### Crystals of three elements with their calculated minimum optical phonon frequency, density, minimum direct gap and maximum zone-centre phonon frequency without LO shift

For each of 9 crystals of three elements, the table shows the minimum optical phonon frequency, density, minimum direct gap and maximum zone-centre phonon frequency without LO shift. These figures were computed with r2SCAN, using VASP.

| crystal | min. optical phonon at Γ (cm⁻¹) | density (g/cm³) | minimum direct gap (eV) | max. phonon at Γ, no LO shift (cm⁻¹) |
|---|---|---|---|---|
| Sc2Si2O7 (Fd-3m) | 37.8 | 4.3 | 4.38 | 876.69 |
| KYO2 (R-3m) | 109.3 | 4.1 | 4.80 | 479.82 |
| MgSiN2 (I-42d) | 304.5 | 3.2 | 4.27 | 887.26 |
| B3AsP2 (I-4m2) | 220.8 | 3.8 | 1.27 | 793.04 |
| Y2Sc3N5 (I4/mmm) | 126.6 | 4.9 | 0.53 | 653.06 |
| MgHfO3 (cubic perovskite) | -262.2 | 6.3 | 1.93 | 677.57 |
| Cd2SeS (P-6m2) | 57.1 | 6.3 | 0.71 | 219.42 |
| Sc3C2I (P-3m1) | 69.3 | 4.6 | 0.95 | 586.13 |
| MgAl2Se4 (I-42m) | 94.4 | 3.7 | 2.78 | 419.16 |

In most pairs of crystals, the one with the higher density has the lower minimum optical phonon frequency. Compare Y2Sc3N5 with Sc2Si2O7. With 4.9 g/cm³ against 4.3 g/cm³, Y2Sc3N5 has the higher density. Its minimum optical phonon frequency, however, is higher, at 126.6 cm⁻¹ against 37.8 cm⁻¹.

Some frequencies in the table may be negative. These are imaginary frequencies, and they show that the structure would not stay in this form.